**Band gap, volume per atom and density of crystals that contain lanthanum**

Here we give the band gap, volume per atom and density of 9 crystals that contain lanthanum. The values come from r2SCAN calculations in VASP 6.6.1. Unlike the other columns, the mean atomic mass follows directly from the formula.

| crystal | structure | band gap (eV) | mean atomic mass (u) | volume per atom (Å³) | density (g/cm³) |
|---|---|---|---|---|---|
| LaCdHg2 | Heusler | 0.00 | 163.1 | 25.236 | 10.7 |
| NaLaTa2O6 | Fm-3m | 0.00 | 62.0 | 12.844 | 8.0 |
| La2Ni3 | Cmce | 0.00 | 90.8 | 18.920 | 8.0 |
| LaFe2Ge2 | I4/mmm | 0.00 | 79.2 | 17.144 | 7.7 |
| La6SnPb | P4/mmm | 0.00 | 144.9 | 32.473 | 7.4 |
| La2CuO4 | Cmce | 0.00 | 57.9 | 13.621 | 7.1 |
| La2MgIn9 | P-3m1 | 0.00 | 111.3 | 26.376 | 7.0 |
| NaLaSi2O6 | P4/mmm | 3.99 | 31.4 | 9.537 | 5.5 |
| La2S3 | P-3m1 | 2.64 | 74.8 | 26.855 | 4.6 |

Of all crystals here, La6SnPb has the largest volume per atom. Its value is 32.473 Å³. The smallest volume per atom belongs to NaLaSi2O6, with 9.537 Å³. As a rule, the volume per atom is larger where the mean atomic mass is higher. The rule does not always hold.

Among the departures from this tendency is LaCdHg2. Its mean atomic mass of 163.1 u exceeds the 74.8 u of La2S3, whereas its volume per atom (25.236 Å³) is smaller than the 26.855 Å³ found for La2S3. The mean volume per atom is 12.001 Å³ for the 3 crystals that contain oxygen, and 24.501 Å³ for the rest.